The table that follows reports the maximum shift of a host atom, outward shift of the neighbours and defect formation energy of 14 point defects in crystals that contain oxygen, each calculated with SevenNet-0 in SevenNet.

```
crystal	crystal structure	defect	max. shift of a host atom (Å)	mean outward shift of neighbours (Å)	defect formation energy (eV)
ZrO2	Pnma	Zr vacancy, cell of 23 atoms	0.773	0.23	7.1
LiTaO3	R3c	Li-on-Ta antisite, cell of 40 atoms	0.275	0.08	12.2
Y2O3	P-3m1	O vacancy (4-fold site), +1% biaxial strain in the (0001) plane, cell of 29 atoms	0.204	0.07	7.2
Mg4SiGeO8	P3m1	Si-on-Mg antisite (site 1 of 2), cell of 28 atoms	0.301	0.12	5.1
Zr3TiO8	I-42m	Ti-on-Zr antisite (8-fold site), cell of 24 atoms	0.096	-0.07	2.0
Al2O3	R3m	O vacancy (site 1 of 3), cell of 34 atoms	0.111	-0.11	5.9
SrCaTi2O6	I-42m	Ti vacancy, cell of 39 atoms	0.168	0.12	14.2
MgZnSn2O6	R3	Sn-on-Mg antisite, cell of 40 atoms	0.109	0.05	4.4
SiGeO4	Cmmm	O vacancy (next to 1 Ge and 2 Si), cell of 23 atoms	0.759	-0.16	4.6
La3YO6	P3m1	O vacancy (site 4 of 6), cell of 29 atoms	0.132	0.03	6.3
Sr2CuAsO6	Fm-3m	Cu vacancy, cell of 39 atoms	0.105	0.10	2.8
MgO	rock salt	O vacancy, cell of 31 atoms	0.025	0.02	7.2
ZrHfSi2O8	I-4m2	Zr-on-Si antisite (site 1 of 2), cell of 36 atoms	0.282	0.25	1.8
SiO2	C2	O vacancy (site 1 of 5), cell of 23 atoms	0.309	-0.17	5.7
```

Among these crystals, the Ti vacancy in SrCaTi2O6 has the highest defect formation energy at 14.2 eV, while the Zr-on-Si antisite in ZrHfSi2O8 has the lowest at 1.8 eV. Sorting the crystals by maximum shift of a host atom brings no visible order to their defect formation energy. Of the entries, 3 crystals contain zirconium, and their mean defect formation energy is 3.6 eV, whereas the remaining crystals average 6.9 eV.

Energies of the neutral defects are given relative to the pure elements, with which atoms are exchanged.